Bismuth-doped crystals: substitution energy and change in volume per atom

For 8 bismuth-doped crystals we calculated the substitution energy and change in volume per atom with PET-OMat-S+D3(BJ), using UPET. The results are collected in the table below.

\begin{tabular}{lrrrr}
\hline
crystal & crystal structure & defect & substitution energy (eV) & change in volume (\%) \\
\hline
Na3Sb & Cmcm & Bi-doped, −1.2\% biaxial strain in the (11-20) plane, cell of 32 atoms & 0.28 & 0.348 \\
AlGa2As3 & Imm2 & Bi-doped, −1\% biaxial strain in the (001) plane, cell of 30 atoms & 1.35 & 1.421 \\
WSe2 & P6\_3/mmc & Bi-doped, +2.4\% biaxial strain in the (0001) plane, cell of 24 atoms & 1.90 & 1.669 \\
Si5SnC6 & R3 & Bi-doped, cell of 48 atoms & 2.27 & 0.510 \\
Hf2Se3S & P3m1 & Bi-doped, cell of 24 atoms & 3.51 & 2.265 \\
WMo3Se6S2 & Cm & Bi-doped, cell of 24 atoms & 5.05 & 4.861 \\
Mo4Se3S5 & P3m1 & Bi-doped, cell of 36 atoms & 5.22 & 2.883 \\
MoS2 & R3m & Bi-doped, cell of 36 atoms & 5.48 & 3.293 \\
\hline
\end{tabular}

- A higher substitution energy is, on the whole, accompanied by a larger change in volume per atom.
- The comparison of Bi-doped Si5SnC6 with Bi-doped AlGa2As3 runs counter to this trend. Although Bi-doped Si5SnC6 has the higher substitution energy of the two (2.27 eV against 1.35 eV), its change in volume per atom is smaller (0.510 % against 1.421 %).
- The mean change in volume per atom is 3.679 % for the 3 crystals that contain molybdenum and 1.243 % for those that do not.

The energies given are for neutral defects, with the pure elements serving as the source and sink of atoms.